Calculated maximum atomic spin moment and mean nearest-neighbour distance of crystals that contain copper

The table below lists the maximum atomic spin moment and mean nearest-neighbour distance of 7 crystals that contain copper, calculated with PBEsol in the unnamed code. Mean atomic masses are included for reference. They follow from the formula and are not outputs of the calculations.

```
crystal,structure,max. spin moment of an atom (μB),mean nearest-neighbour distance (Å),mean atomic mass (u)
VCuBr2F,P2/m,1.94,2.2940,59
Co3Ni4Cu3,P3m1,1.76,2.4390,60
TmInCu2,Heusler,1.43,2.8252,103
CoCu8,I4/mmm,1.08,2.4953,63
Ba2CuP2O8,C2/m,0.62,1.7392,41
NbGaCu4O8,I-4m2,0.56,1.8790,39
Cu5As2O10,P-1,0.53,1.7846,37
```

In general, the mean nearest-neighbour distance is larger where the mean atomic mass is higher, with some exceptions. The tendency does not hold for Ba2CuP2O8 and NbGaCu4O8: with 41 u the mean atomic mass of Ba2CuP2O8 is higher than the 39 u of NbGaCu4O8, while the mean nearest-neighbour distance of Ba2CuP2O8, 1.7392 Å, is smaller than that of NbGaCu4O8, 1.8790 Å. Of the crystals in the table, TmInCu2 has the largest mean nearest-neighbour distance at 2.8252 Å, and Ba2CuP2O8 the smallest at 1.7392 Å.